### Crystals of three elements: formation energy, mean nearest-neighbour distance and bulk modulus

We calculated the formation energy, mean nearest-neighbour distance and bulk modulus of 10 crystals of three elements with SOGGA11. The calculations were run in VASP. The results are in the table. We did not calculate the mean atomic mass. It comes directly from the formula of each crystal.

```
crystal   structure  formation energy (eV/atom)  mean nearest-neighbour distance (Å)  mean atomic mass (u)  bulk modulus (GPa)
Ca2AuP      Heusler                      -0.887                                 3.14                    77                47.3
Ba2AuP      Heusler                      -0.842                                 3.44                   126                28.8
Sr2AuP      Heusler                      -0.829                                 3.32                   101                37.4
ScInN2       P4/nmm                      -0.732                                 2.25                    47               197.3
Mg3BN3       P4/mmm                      -0.691                                 1.76                    18               116.5
RuSbO3          R3c                      -0.478                                 2.07                    54               168.6
Co2Si3Ge      Pn-3m                      -0.326                                 2.37                    46               133.8
Co2SiGe3      Pn-3m                      -0.258                                 2.44                    61               125.2
ZnSnAs2       I-42d                      -0.130                                 2.51                    83                61.6
ZnGeAs2       I-42d                      -0.077                                 2.44                    72                70.0
```

Ba2AuP has the largest mean nearest-neighbour distance in the table, at 3.44 Å. Mg3BN3 has the smallest mean nearest-neighbour distance, at 1.76 Å. There is a trend in the table. Crystals with a higher mean atomic mass tend to have a larger mean nearest-neighbour distance. Compare RuSbO3 with Co2Si3Ge. The mean atomic mass is higher for RuSbO3 (54 u) than for Co2Si3Ge (46 u). But the mean nearest-neighbour distance of RuSbO3 (2.07 Å) is smaller than that of Co2Si3Ge (2.37 Å).